Calculated band gaps for crystals of space group I4/mcm that contain oxygen

The table below lists the band gaps of 10 crystals of space group I4/mcm that contain oxygen, which I calculated with LDA in FLEUR MaX-R8.1. All structures had been relaxed with PBE first, and the calculations here were done on those. The mean atomic mass did not need a calculation and simply followed from the chemical formula.

<table>
<tr><th>crystal</th><th>band gap (eV)</th><th>mean atomic mass (u)</th></tr>
<tr><td>PbZrO3</td><td>2.1</td><td>69.3</td></tr>
<tr><td>SrZrO3</td><td>3.6</td><td>45.4</td></tr>
<tr><td>CaRuO3</td><td>0.0</td><td>37.8</td></tr>
<tr><td>SrTiO3</td><td>1.8</td><td>36.7</td></tr>
<tr><td>MgTiO3</td><td>2.1</td><td>24.0</td></tr>
<tr><td>CaIrO3</td><td>0.0</td><td>56.1</td></tr>
<tr><td>LuScO3</td><td>2.5</td><td>53.6</td></tr>
<tr><td>SrHfO3</td><td>3.9</td><td>62.8</td></tr>
<tr><td>ScBiO3</td><td>1.0</td><td>60.4</td></tr>
<tr><td>LuAlO3</td><td>3.8</td><td>50.0</td></tr>
</table>

Across these crystals, knowing the band gap told little about the mean atomic mass.